I ran PET-OMAD-S calculations in UPET for 20 crystals that contain germanium and collected their estimated Vickers hardness and longitudinal speed of sound in the table below.

| crystal | estimated Vickers hardness (GPa) | longitudinal speed of sound (km/s) |
|---|---|---|
| Si8GeC (Imm2) | 8.61 | 7.82 |
| Si5Ge (C2/m) | 7.32 | 7.18 |
| Si14GeSn (P-42m) | 6.84 | 7.01 |
| Si3Ge (P-3m1) | 7.24 | 6.81 |
| SiGe4SnN8 (Pm) | 10.58 | 6.64 |
| Ge5C3 (P-43m) | 13.16 | 6.55 |
| Si10Ge5Sn (P1) | 6.55 | 6.04 |
| SiGe (P-6m2) | 6.99 | 5.90 |
| SiGe (Imm2) | 5.46 | 5.65 |
| Si6Ge5Sn (Cm) | 6.03 | 5.54 |
| Si8GeSn3 (C2) | 5.38 | 5.50 |
| Si3Ge7 (R3m) | 6.52 | 5.34 |
| Si3Ge2Sn (Imm2) | 5.45 | 5.30 |
| Si5Ge5Sn2 (Cm) | 5.26 | 5.07 |
| Ge7C (C2/m) | 7.12 | 5.06 |
| Ge7C (Pmn2_1) | 6.49 | 4.96 |
| Si3GeSn2 (Imm2) | 4.73 | 4.87 |
| SiGe4Sn3 (P-43m) | 3.73 | 4.07 |
| Ge2Sn (I4_1/amd) | 4.07 | 4.03 |
| Ge5Sn3 (P-43m) | 3.82 | 3.94 |

The estimated Vickers hardness ranges from 3.73 GPa for SiGe4Sn3 to 13.16 GPa for Ge5C3. Sorting by longitudinal speed of sound roughly sorts by estimated Vickers hardness too, since higher longitudinal speeds of sound tend to come with higher estimated Vickers hardnesses. I note SiGe (Imm2) against Ge7C (C2/m) as an exception: the longitudinal speed of sound is 5.65 km/s vs. 5.06 km/s, so the longitudinal speed of sound of SiGe (Imm2) is higher, while its estimated Vickers hardness, 5.46 GPa, is lower than the 7.12 GPa I get for Ge7C (C2/m). The 4 crystals that contain carbon have a mean estimated Vickers hardness of 8.85 GPa, the others one of 6.00 GPa.